### Table of Young's modulus and density for crystals of space group P4/mmm

Using PET-MAD-S 1.6 in UPET 0.3.1, we calculate the Young's modulus and density for each of 10 crystals of space group P4/mmm. The table shows the values.

| crystal | Young's modulus (GPa) | density (g/cm³) |
|---|---|---|
| Rb2AgBiCl6 | 22.39 | 3.633 |
| ZrNbN2 | 247.24 | 7.662 |
| Na2ClF | 48.82 | 2.335 |
| Ga2Ru | 182.37 | 7.929 |
| InPt6As | 106.29 | 17.873 |
| LiCuCl2 | 46.70 | 3.551 |
| K2PtF4 | 32.45 | 4.553 |
| Al2PN | 273.63 | 3.327 |
| InPt6Sb | 149.48 | 17.781 |
| InPt6P | 102.50 | 17.715 |

- The Young's modulus does not follow the density in any clear way in this set.
- Going down the group in the series InPt6P 102.50 GPa, InPt6As 106.29 GPa, InPt6Sb 149.48 GPa, the Young's modulus increases at every step.
- The Young's modulus ranges from 22.39 GPa for Rb2AgBiCl6 to 273.63 GPa for Al2PN.
- The mean Young's modulus comes to 39.30 GPa for the 3 crystals that contain chlorine and to 156.28 GPa for the others.